**Calculated density of states near the Fermi level and net spin moment per atom of crystals of space group P-3m1 that contain tellurium**

For 6 crystals of space group P-3m1 that contain tellurium, I computed the density of states near the Fermi level and net spin moment per atom with VASP at the rVV10 level, and the results are collected in the following table.

| crystal | DOS within 0.2 eV of the Fermi level (states/eV per atom) | net moment per atom (μB) |
|---|---|---|
| Cr2Pb2Te5 | 0.3 | 0.69 |
| Mn2Pb2Te5 | 0.4 | 0.91 |
| CrTe2 | 0.5 | 0.82 |
| V2Sn2Te5 | 0.7 | 0.46 |
| V2Pb2Te5 | 0.8 | 0.46 |
| ReTeSe | 0.8 | 0.23 |

Where one crystal has a higher density of states near the Fermi level than another, its net spin moment per atom is in most cases smaller. Mn2Pb2Te5 does not fit this tendency: its density of states near the Fermi level is higher than that of Cr2Pb2Te5 (0.4 states/eV per atom against 0.3 states/eV per atom), yet its net spin moment per atom is larger (0.91 μB against 0.69 μB). Of the crystals in the table, Mn2Pb2Te5 has the largest net spin moment per atom (0.91 μB) and ReTeSe the smallest (0.23 μB).